## Calculated elastic constant C11 and volume per atom for crystals with the cubic perovskite structure

The table lists elastic constant C11 and volume per atom for 14 crystals with the cubic perovskite structure. All values were calculated at the r2SCAN level with GPAW 26.7.0.

```
crystal  C11 (GPa)  volume per atom (Å³)
CsGeCl3         66                 28.96
KPbCl3          60                 35.84
CsPbCl3         59                 36.46
CsSnCl3         59                 34.50
CsHgCl3         57                 30.33
CsCdBr3         52                 34.05
CsSnBr3         51                 39.83
KPbBr3          51                 41.39
CsPbBr3         50                 41.93
TlPbI3          44                 49.54
CsSnI3          42                 48.68
CsPbI3          41                 51.16
RbPbI3          41                 50.83
CsCdI3          39                 42.78
```

Elastic constant C11 ranges from 39 GPa for CsCdI3 to 66 GPa for CsGeCl3. In most cases, the larger the volume per atom, the lower the elastic constant C11. The tendency does not hold for KPbCl3 compared with CsHgCl3. Although KPbCl3 has the larger volume per atom (35.84 Å³, against 30.33 Å³ for CsHgCl3), its elastic constant C11 of 60 GPa is higher than the 57 GPa of CsHgCl3. Mean elastic constant C11: 41 GPa for the 5 crystals that contain iodine, 56 GPa for the rest.